Listed below are 8 crystals that contain tin with their minimum optical phonon frequency and maximum zone-centre phonon frequency without LO shift, as calculated with SevenNet-0 in SevenNet.

| crystal | structure | min. optical phonon at Γ (cm⁻¹) | max. phonon at Γ, no LO shift (cm⁻¹) |
|---|---|---|---|
| Mg2HfSnO6 | P4/mmm | -239 | 840.4 |
| NaLaSn2O6 | Amm2 | -83 | 745.6 |
| Ca2RuSnO6 | I4/m | -168 | 732.9 |
| Ba3Ti2SnO9 | Pmm2 | -191 | 673.0 |
| CdSnO3 | R3c | 91 | 644.7 |
| Si4GeSn2 | R3m | 20 | 445.1 |
| Ni3Cu3Sn2 | Pmm2 | 78 | 216.4 |
| CdSnS2 | P4/mmm | -62 | 113.3 |

Crystals with a higher minimum optical phonon frequency tended to have a lower maximum zone-centre phonon frequency without LO shift. Compared with CdSnS2, CdSnO3 had a higher minimum optical phonon frequency, 91 cm⁻¹ against -62 cm⁻¹, but a higher maximum zone-centre phonon frequency without LO shift, 644.7 cm⁻¹ against 113.3 cm⁻¹, contrary to the tendency. The highest minimum optical phonon frequency was calculated for CdSnO3, at 91 cm⁻¹, and the lowest minimum optical phonon frequency for Mg2HfSnO6, at -239 cm⁻¹. In the table of phonon frequencies, negative values stood for imaginary frequencies, which showed that the structure was not stable in this form. Whether every one of these crystals can be made was not shown by these calculations. Some of them exist only on paper.